This table covers 9 crystals of three elements. Their elastic constant C13, elastic constant C33 and electron mean free path at 300 K were calculated with r2SCAN using the unnamed plane-wave code.

```
crystal	C13 (GPa)	C33 (GPa)	electron mean free path at 300 K (nm)
TiAlMo2 (P4/mmm)	96.13	341.8	6.30
InAuPd2 (P-3m1)	126.35	251.4	13.47
TaVC (P3m1)	129.70	481.0	11.38
Al2CuRh (P4/mmm)	142.74	213.9	17.89
Mo2SbP (P-6m2)	148.23	376.1	4.95
Al2CuIr (P4/mmm)	151.21	229.0	18.97
ZrTaN2 (P-6m2)	160.56	592.5	5.42
W2SiB (P-6m2)	198.74	501.5	2.53
VW2N3 (P-6m2)	228.44	795.4	3.30
```

In most cases, a crystal whose elastic constant C33 is higher has a shorter electron mean free path at 300 K. Against the trend, TaVC combines a higher elastic constant C33 than TiAlMo2 (481.0 GPa versus 341.8 GPa) with a longer electron mean free path at 300 K (11.38 nm versus 6.30 nm).